### Computed change in volume per atom and distance to the site's neighbours for point defects in crystals that contain tungsten

For 14 point defects in crystals that contain tungsten, we calculated the change in volume per atom and distance to the site's neighbours. The calculations used PET-OMat-S+D3(BJ) and were carried out in UPET.

| crystal | crystal structure | defect | change in volume (%) | mean distance to neighbours (Å) |
|---|---|---|---|---|
| W2Mo2Se3S5 | P3m1 | Br-doped, cell of 36 atoms | 0.008 | 2.589 |
| W2Se3S | Cm | 25% Nb | 0.465 | 2.553 |
| W4TeSe7 | P3m1 | Bi-doped, cell of 36 atoms | 1.252 | 2.846 |
| WMoSeS3 | P3m1 | 11.1% Bi | 2.164 | 2.686 |
| WMo3Se3S5 | Cm | Re-doped, cell of 24 atoms | -0.217 | 2.452 |
| W3MoSe6S2 | P3m1 | As-doped, cell of 36 atoms | 0.175 | 2.552 |
| W2SeS3 | Pmm2 | 25% Sb | 7.078 | 2.596 |
| WMoSe4 | P-6m2 | 6.25% Cl | -0.289 | 2.469 |
| WMo3Se2S6 | P3m1 | 16.7% N | -0.882 | 2.003 |
| WSeS | P3m1 | 16.7% Bi | 2.112 | 2.965 |
| WSe2 | P6_3/mmc | 25% Br, +1% biaxial strain in the (0001) plane | 1.710 | 2.706 |
| W4Te3S5 | P3m1 | Nb-doped, cell of 36 atoms | 0.125 | 2.481 |
| WMoTe2S2 | P3m1 | 12.5% Sb | 2.662 | 2.714 |
| WS2 | P6_3/mmc | P-doped, cell of 24 atoms | -0.354 | 2.448 |

At the top of the change in volume per atom scale sits W2SeS3 with 25% Sb, with 7.078 %. At the bottom sits WMo3Se2S6 with 16.7% N, with -0.882 %. Look down the table, and a pattern appears. A larger change in volume per atom generally goes with a larger distance to the site's neighbours. W2SeS3 with 25% Sb and Bi-doped W4TeSe7 break the pattern. The change in volume per atom of W2SeS3 with 25% Sb, 7.078 %, is larger than the 1.252 % of Bi-doped W4TeSe7. Even so, its distance to the site's neighbours is smaller: 2.596 Å against 2.846 Å.